**A look at minimum direct gaps in crystals of space group R-3m that contain selenium**

Using VASP and G0W0@PBE, we calculated the minimum direct gaps for 11 crystals of space group R-3m that contain selenium, and the table shows the results. The structures themselves were not relaxed in these calculations. That step had been done earlier with PBEsol. The mean atomic mass is simply worked out from the formula, not calculated like the other properties.

```
crystal,mean atomic mass (u),minimum direct gap (eV)
Ge2TeSe,88.0,0.2
Pb2SeS,131.4,0.6
Pb2TeSe,155.2,0.9
LiSbSe2,71.7,1.0
LiInSe2,69.9,1.8
NaInSe2,73.9,2.2
YTlSe2,112.8,2.7
SrMgSe2,67.5,3.6
LiYSe2,63.4,3.8
NaYSe2,67.5,4.1
Mg2SeS,39.9,4.1
```

The 3 crystals that contain yttrium have a mean minimum direct gap of 3.5 eV, compared with 1.8 eV for the rest. The minimum direct gap generally moves against the mean atomic mass. Crystals with a higher mean atomic mass mostly show a smaller minimum direct gap, even if not all of them do. Compare YTlSe2 with LiSbSe2. YTlSe2 has a higher mean atomic mass, 112.8 u against 71.7 u, and still its minimum direct gap, at 2.7 eV, is larger than that of LiSbSe2, at 1.0 eV.